The table below lists the maximum atomic spin moment and gap between filled and empty levels of 13 point defects in crystals that contain germanium, calculated with mBJ in VASP. The crystal structures had been relaxed beforehand with r2SCAN, a different method from the one used here.

| crystal | crystal structure | defect | max. spin moment of an atom (μB) | gap between filled and empty levels (eV) |
|---|---|---|---|---|
| Si6Ge5Sn | P3m1 | Si vacancy (site 2 of 6), cell of 35 atoms | 0.00 | 0.000 |
| ZrGeO4 | P4/nbm | F interstitial, cell of 25 atoms | 0.10 | 0.000 |
| Ge2SiN4 | spinel | Ga-doped, cell of 28 atoms | 0.12 | 0.000 |
| Si4GeSnC4 | I-4 | Ga-doped, cell of 40 atoms | 0.16 | 0.000 |
| GeC7 | P-43m | C vacancy (next to 3 C and 1 Ge), cell of 63 atoms | 0.19 | 0.146 |
| Mg3ZnGe2O8 | R-3m | Sb-doped, cell of 28 atoms | 0.22 | 0.366 |
| GeBi2O5 | Cmc2_1 | Sb-doped, cell of 32 atoms | 0.23 | 1.270 |
| Si5GeN8 | Pm | C-doped, cell of 28 atoms | 0.41 | 2.666 |
| Ge2Se3S | C2 | 16.7% As | 0.41 | 1.044 |
| SiGe3O8 | C2 | In-doped, cell of 24 atoms | 0.48 | 0.694 |
| GeO2 | rutile | 6.25% P | 0.53 | 2.118 |
| SiGe5N8 | I-4 | In-doped, cell of 28 atoms | 0.55 | 1.192 |
| Sc2SiGeO7 | Cm | 14.3% N | 0.62 | 3.767 |

The largest maximum atomic spin moment in the table is found for Sc2SiGeO7 with 14.3% N (0.62 μB), and the smallest maximum atomic spin moment for the Si vacancy in Si6Ge5Sn (0.00 μB). On the whole, maximum atomic spin moment increases along with gap between filled and empty levels: where the gap between filled and empty levels is larger, the maximum atomic spin moment is usually larger too. A counterexample is given by Sb-doped GeBi2O5 and In-doped SiGe3O8. Although Sb-doped GeBi2O5 has the larger gap between filled and empty levels (1.270 eV against 0.694 eV), a smaller maximum atomic spin moment is obtained for it (0.23 μB against 0.48 μB). The same is seen when C-doped Si5GeN8 is compared with In-doped SiGe5N8. Although the gap between filled and empty levels of C-doped Si5GeN8 is larger (2.666 eV vs. 1.192 eV), the maximum atomic spin moment of C-doped Si5GeN8 is smaller, at 0.41 μB compared with 0.55 μB for In-doped SiGe5N8.